For 8 point defects in crystals that contain germanium, we calculated the distance to the site's neighbours and change in volume per atom with CHGNet 0.3.0, using the chgnet package. The results are collected in the table below.

```
crystal,crystal structure,defect,mean distance to neighbours (Å),change in volume (%)
GeO2,P3_121,"Fe-doped, cell of 27 atoms",1.857,1.314
SiGeO4,Cmmm,"Fe-doped, cell of 24 atoms",1.951,1.087
Si3Ge5,P3m1,3.33% Sb,2.655,1.023
HfGe,P-3m1,25% As,2.510,-0.057
HfGeO4,I4_1/a,"Al-doped, cell of 24 atoms",1.811,-0.312
FeGe,P6/mmm,5.56% Si,2.474,-0.681
MoSiGe,I4mm,20% Cu,2.650,-1.398
Ge,diamond,6.25% N,2.072,-5.852
```

No clear tendency links the distance to the site's neighbours to the change in volume per atom in this table. Fe-doped GeO2 has the largest change in volume per atom in the table, 1.314 %, and Ge with 6.25% N the smallest, −5.852 %.